## Data on band gaps for crystals that contain oxygen

This table contains calculated band gaps for 15 crystals that contain oxygen. Method: revPBE. Program: VASP 6.6.1. The crystal structures were relaxed beforehand with PBE. The mean atomic mass derives from the composition alone and was not part of the calculations.

| crystal | structure | mean atomic mass (u) | band gap (eV) |
|---|---|---|---|
| Al2O3 | R3m | 20.39 | 4.0 |
| CsPH2O4 | P2_1/m | 28.74 | 5.3 |
| Ti4O5 | I4/m | 30.16 | 0.0 |
| NbCrO4 | Cmmm | 34.82 | 0.0 |
| Mn2FeO3 | P-3m1 | 35.62 | 0.0 |
| Nb2O5 | Cmmm | 37.97 | 1.5 |
| LaMg2TaO6 | C2/m | 46.45 | 3.3 |
| Ba2ZrTiO6 | P4/mmm | 50.97 | 2.2 |
| LaGaO3 | R-3c | 51.33 | 3.4 |
| Ta3NbO10 | Pm | 56.84 | 2.8 |
| FeCuTeO | P3m1 | 65.75 | 0.0 |
| NaBiO2 | C2/c | 65.99 | 1.3 |
| Ba2LaIrO6 | R-3 | 70.18 | 0.0 |
| LaTaPb2O6 | C2/m | 83.03 | 2.1 |
| CsBiO2 | C2/c | 93.47 | 2.5 |

A relation between mean atomic mass and band gap cannot be made out from these values.